We computed formation energy, maximum atomic spin moment and volume per atom with PBE+U in VASP for 8 crystals that contain gallium, and the table gives the results.

| crystal | structure | formation energy (eV/atom) | max. spin moment of an atom (μB) | volume per atom (Å³) |
|---|---|---|---|---|
| VGa3O6 | R3 | -2.29 | 1.9 | 10.29 |
| Na2GaFeF7 | Imma | -2.90 | 3.8 | 13.42 |
| MnAl3GaO7 | Cmme | -2.65 | 4.7 | 12.36 |
| Gd4Ga6Ir7 | Im-3m | -0.70 | 6.9 | 17.91 |
| Gd2MnGa8 | P4/mmm | -0.40 | 6.9 | 19.08 |
| GdGaCo | Pnma | -0.27 | 7.0 | 21.07 |
| Gd3Ga2Au6 | Im-3m | -0.54 | 7.0 | 21.94 |
| Gd6GaRu2 | Immm | -0.30 | 7.0 | 26.23 |

The highest formation energy in the table belongs to GdGaCo (-0.27 eV/atom), the lowest to Na2GaFeF7 (-2.90 eV/atom). The maximum atomic spin moment and the formation energy tend to go up together: where the maximum atomic spin moment is larger, the formation energy is mostly higher as well. The tendency does not hold for Na2GaFeF7 and VGa3O6. The maximum atomic spin moment is 3.8 μB for Na2GaFeF7 and 1.9 μB for VGa3O6, while the formation energy is -2.90 eV/atom and -2.29 eV/atom respectively, so the formation energy of Na2GaFeF7 is lower. A mean formation energy of -0.44 eV/atom holds for the 5 crystals that contain gadolinium, while the rest average -2.61 eV/atom.